# Minimum optical phonon frequency, volume per atom and maximum zone-centre phonon frequency without LO shift, crystals that contain gallium

Calculated minimum optical phonon frequency, volume per atom and maximum zone-centre phonon frequency without LO shift for 10 crystals that contain gallium. Method PBEsol, program VASP 6.6.1.

| crystal | structure | min. optical phonon at Γ (cm⁻¹) | volume per atom (Å³) | max. phonon at Γ, no LO shift (cm⁻¹) |
|---|---|---|---|---|
| Ga3AsPN | Imm2 | 72 | 17.6 | 456.6 |
| Ga2BiAs | P-4m2 | 43 | 27.0 | 222.9 |
| Y3GaN4 | P3m1 | 93 | 16.0 | 586.0 |
| Ga4SbN3 | Amm2 | 59 | 15.6 | 598.4 |
| TiGaAu | half-Heusler | 183 | 18.1 | 230.9 |
| Sc2GaInN4 | I4/mmm | -39 | 11.2 | 520.9 |
| Na2AlGaO4 | C2/m | 176 | 9.9 | 583.0 |
| GaTlAsP | Pmm2 | 48 | 24.7 | 311.2 |
| Ga2In3Sb2As3 | R3m | 25 | 28.5 | 242.8 |
| ScGa3N4 | Pm-3m | 136 | 10.0 | 568.1 |

Crystals with a higher maximum zone-centre phonon frequency without LO shift mostly have a smaller volume per atom. Counterexample: maximum zone-centre phonon frequency without LO shift of Y3GaN4 is higher than that of Sc2GaInN4 (586.0 cm⁻¹, 520.9 cm⁻¹), yet the volume per atom of Y3GaN4 is larger (16.0 Å³, 11.2 Å³). Convention for the table: imaginary phonon frequencies are given with a negative sign. Their presence indicates that the structure is not stable in this form.